# Crystals that contain oxygen: minimum direct gaps

Using GPAW at the HSE06@PBE level, we obtain the minimum direct gaps for 10 crystals that contain oxygen. The table below summarizes them. We take the crystal structures from relaxations carried out beforehand with PBE+D3(BJ). The mean atomic mass does not come from the calculations. It follows directly from the formula.

| crystal | structure | mean atomic mass (u) | minimum direct gap (eV) |
|---|---|---|---|
| PbO | Pmn2_1 | 111.60 | 2.7 |
| Bi2BrClO2 | P2_1/m | 94.22 | 3.3 |
| PtO2 | P6_3mc | 75.69 | 3.4 |
| HfSO | P-4m2 | 75.52 | 3.1 |
| AlBiO3 | cubic perovskite | 56.79 | 3.0 |
| Li4I2O | I4/mmm | 42.51 | 5.9 |
| AgNO2 | Imm2 | 38.47 | 3.5 |
| Al2BiPO8 | P222 | 35.16 | 3.3 |
| Si3Sb2O9 | P6_3/m | 33.70 | 5.7 |
| BPO4 | I222 | 17.63 | 8.3 |

As a rule, though not without exception, the crystals with the higher mean atomic mass show the smaller minimum direct gap. Compare Bi2BrClO2 with AlBiO3. The mean atomic mass of Bi2BrClO2 is higher (94.22 u against 56.79 u), while its minimum direct gap is larger (3.3 eV against 3.0 eV).

The tendency fails again for Li4I2O and Al2BiPO8. Li4I2O has the higher mean atomic mass, 42.51 u against 35.16 u, while its minimum direct gap of 5.9 eV remains larger than the 3.3 eV we find for Al2BiPO8. The minimum direct gap spans a range from 2.7 eV for PbO to 8.3 eV for BPO4.